### Debye temperature, shear modulus and Poisson's ratio across a set of crystals that contain scandium

The table below lists the calculated Debye temperature, shear modulus and Poisson's ratio of 11 crystals that contain scandium, obtained with PBEsol in Quantum ESPRESSO 7.5.

| crystal | structure | elastic Debye temperature (K) | shear modulus (GPa) | Poisson's ratio |
|---|---|---|---|---|
| Sc4BiSb3 | Pm-3m | 271.9 | 36 | 0.281 |
| Sc3AuRh2 | P-3m1 | 281.2 | 41 | 0.366 |
| LaScInN3 | Imm2 | 324.5 | 36 | 0.344 |
| Sc4Sb3P | Pm-3m | 335.8 | 43 | 0.266 |
| YScTa2O8 | P2 | 381.5 | 49 | 0.336 |
| Sc7Ti | P-6m2 | 385.2 | 36 | 0.258 |
| Sc3Rh2Ru | P-3m1 | 398.8 | 70 | 0.306 |
| ScTiRu2 | P4/mmm | 446.7 | 90 | 0.300 |
| YScO3 | P6_3/mmc | 562.3 | 73 | 0.306 |
| ScGa3O6 | R3 | 595.5 | 86 | 0.318 |
| YSc2N3 | Immm | 770.5 | 146 | 0.200 |

The Debye temperature and the shear modulus tend to rise together, with a higher Debye temperature generally accompanied by a higher shear modulus. Sc7Ti does not fit this tendency: its Debye temperature is higher than that of Sc3AuRh2 (385.2 K against 281.2 K), yet its shear modulus is lower (36 GPa against 41 GPa). On average, the shear modulus comes to 89 GPa for the 3 crystals that contain yttrium and to 55 GPa for the others.